Calculated surface energy and mean nearest-neighbour distance of films with (0001) faces

The table lists the calculated surface energy and mean nearest-neighbour distance of 12 films with (0001) faces, obtained with PET-OMat-S in UPET 0.3.1.

```
crystal       crystal structure    film  surface energy (J/m²)  mean nearest-neighbour distance (Å)
GaInO3(0001)                R-3  14.3 Å                  1.012                                2.012
In2O3(0001)                R-3c   9.8 Å                  1.045                                2.104
Ni(0001)                    hcp   4.1 Å                  1.934                                2.424
La2O3(0001)               P-3m1  12.1 Å                  0.649                                2.437
ReW3(0001)                 R-3m   4.5 Å                  3.359                                2.515
WSi2(0001)               P6_222  13.3 Å                  1.598                                2.517
NbSi2(0001)              P6_422  11.0 Å                  1.870                                2.570
NiIr2(0001)           CdI2 type  19.2 Å                  2.006                                2.573
In3Ni2(0001)              P-3m1  15.9 Å                  0.950                                2.651
Sc(0001)                    hcp   5.1 Å                  1.048                                3.032
LiIn2(0001)           CdI2 type  14.4 Å                  0.625                                3.041
Zr(0001)                    hcp  10.3 Å                  1.817                                3.144
```

Of the crystals listed, Zr(0001) has the largest mean nearest-neighbour distance (3.144 Å) and GaInO3(0001) the smallest mean nearest-neighbour distance (2.012 Å). Mean nearest-neighbour distance and surface energy are not clearly related in these crystals. The mean nearest-neighbour distance of ReW3(0001) (2.515 Å) is close to that of WSi2(0001) (2.517 Å), while the surface energy is 3.359 J/m² and 1.598 J/m² respectively.